The surface energy, mean nearest-neighbour distance, density of states near the Fermi level and work function of films that contain nickel as calculated

This table holds calculated surface energy, mean nearest-neighbour distance, density of states near the Fermi level and work function for 19 films that contain nickel. I ran the calculations in VASP at the PBEsol level.

| crystal | crystal structure | film | surface energy (J/m²) | mean nearest-neighbour distance (Å) | DOS within 0.2 eV of the Fermi level (states/eV per atom) | work function (eV) |
|---|---|---|---|---|---|---|
| FeNi2Pt(110) | Pmmm | 4.2 Å | 2.051 | 2.4371 | 1.07 | 5.228 |
| TiNiSi4(101) | P4/mmm | 12.6 Å | 1.599 | 2.3639 | 0.50 | 4.982 |
| CoNiSe4(110) | P2/m | 11.6 Å | 0.513 | 2.3393 | 0.70 | 4.866 |
| Al3NiRu2(010) | Cmmm | 12.3 Å | 2.486 | 2.5136 | 0.43 | 4.865 |
| AlGaNi2(110) | Heusler | 4.1 Å | 1.641 | 2.4655 | 0.75 | 4.855 |
| ZrVNi4(100) | C2/m | 15.5 Å | 2.376 | 2.4590 | 0.74 | 4.822 |
| TiNiSi2(100) | Pmmn | 3.8 Å | 1.613 | 2.3300 | 0.75 | 4.711 |
| InNi2Sb(100) | Pmn2_1 | 5.8 Å | 1.295 | 2.5290 | 0.65 | 4.602 |
| Ni3Mo2P(10-10) | P6_3/mmc | 4.1 Å | 2.834 | 2.3178 | 1.23 | 4.599 |
| LuNi4As2(001) | P4_2/mnm | 7.4 Å | 1.821 | 2.3846 | 0.90 | 4.522 |
| FeNiB2(010) | Pmn2_1 | 15.3 Å | 2.818 | 1.9461 | 0.54 | 4.515 |
| AlCoNi(11-20) | P3m1 | 3.9 Å | 2.131 | 2.3568 | 1.30 | 4.295 |
| Al5NiAg2(110) | Pmm2 | 9.3 Å | 0.791 | 2.5714 | 0.34 | 4.266 |
| CoNiSi2(010) | Pmc2_1 | 17.3 Å | 3.293 | 2.2420 | 0.42 | 4.245 |
| TiNi2W(110) | P4/mmm | 7.5 Å | 2.632 | 2.5133 | 1.18 | 4.187 |
| YNi2P2(100) | I4/mmm | 3.8 Å | 1.739 | 2.2982 | 0.66 | 4.029 |
| HfVNiSi2(100) | I-4m2 | 3.7 Å | 2.063 | 2.3958 | 1.02 | 4.012 |
| HfNi(010) | Cmcm | 9.7 Å | 1.892 | 2.5969 | 0.75 | 3.940 |
| La2Ni2I(11-20) | P-6m2 | 8.1 Å | 1.016 | 2.6979 | 1.14 | 3.086 |

In these data the work function shows no clear dependence on the density of states near the Fermi level. In this table the highest density of states near the Fermi level belongs to AlCoNi(11-20), with 1.30 states/eV per atom, and the lowest density of states near the Fermi level to Al5NiAg2(110), with 0.34 states/eV per atom.